### Volume per atom and elastic constant C12 for a set of crystals of space group P4/mmm

For 9 crystals of space group P4/mmm, we calculated the volume per atom and elastic constant C12 with SevenNet-0, using SevenNet, and collect the results in the following table. Unlike the other columns, the mean atomic mass does not come from the calculations but simply from the formula.

| crystal | volume per atom (Å³) | mean atomic mass (u) | C12 (GPa) |
|---|---|---|---|
| ZnAlFe2Co4 | 11.738 | 55 | 96.1 |
| HfTiPb2O6 | 13.502 | 74 | 124.8 |
| CoRuSi4 | 13.935 | 45 | 166.0 |
| W3MoO12 | 14.377 | 52 | 40.4 |
| TaRhIr2 | 15.046 | 167 | 270.9 |
| Ba2HfNbO6 | 14.603 | 64 | 92.6 |
| MoTeO6 | 14.074 | 40 | 25.8 |
| HfTaO4 | 10.710 | 71 | 261.6 |
| Ca2FeSbO6 | 12.487 | 35 | 89.0 |

Among the crystals in the table, TaRhIr2 has the highest elastic constant C12 (270.9 GPa) and MoTeO6 has the lowest elastic constant C12 (25.8 GPa). In most cases, a higher mean atomic mass goes together with a higher elastic constant C12. Ba2HfNbO6 is an exception to this trend: its mean atomic mass is higher than that of CoRuSi4 (64 u against 45 u), yet its elastic constant C12 is lower (92.6 GPa against 166.0 GPa).

The calculations do not establish that every crystal listed can be made, and some of them exist only on paper.